The table holds 9 films with (0001) faces with their band gap, ionisation energy and electron affinity, all calculated with HSE06@PBE using GPAW 26.7.0. I used structures relaxed beforehand with LDA.

```
crystal	crystal structure	film	band gap (eV)	ionisation energy (eV)	electron affinity (eV)
LiNb2HO6(0001)	–	9 Å, H at the surface	5.28	9.053	3.777
GeO2(0001)	P3_221	11.3 Å	4.93	9.593	4.661
MgCd2Sn3O9(0001)	–	15 Å, Mg at the surface	3.30	7.354	4.054
Si3N4(0001)	–	7 Å, N at the surface	3.30	6.615	3.315
SrCd2Sn3O9(0001)	–	15 Å, Sr at the surface	3.23	4.357	1.131
CdSnO3(0001)	–	15 Å, Cd at the surface	3.11	7.523	4.410
Si15P2N18(0001)	–	7 Å, P at the surface	2.78	6.707	3.925
GaP(0001)	R-3m	6.3 Å	2.21	4.947	2.741
SiSn(0001)	R-3m	6.9 Å, H-capped	1.36	4.969	3.608
```

Where the band gap is larger, the ionisation energy is usually higher too. The rule is not strict. One exception is Si3N4(0001): its band gap is larger than that of CdSnO3(0001) (3.30 eV against 3.11 eV), yet its ionisation energy is lower (6.615 eV against 7.523 eV). Taking only the 5 crystals that contain oxygen, I get a mean band gap of 3.97 eV. The others give 2.41 eV.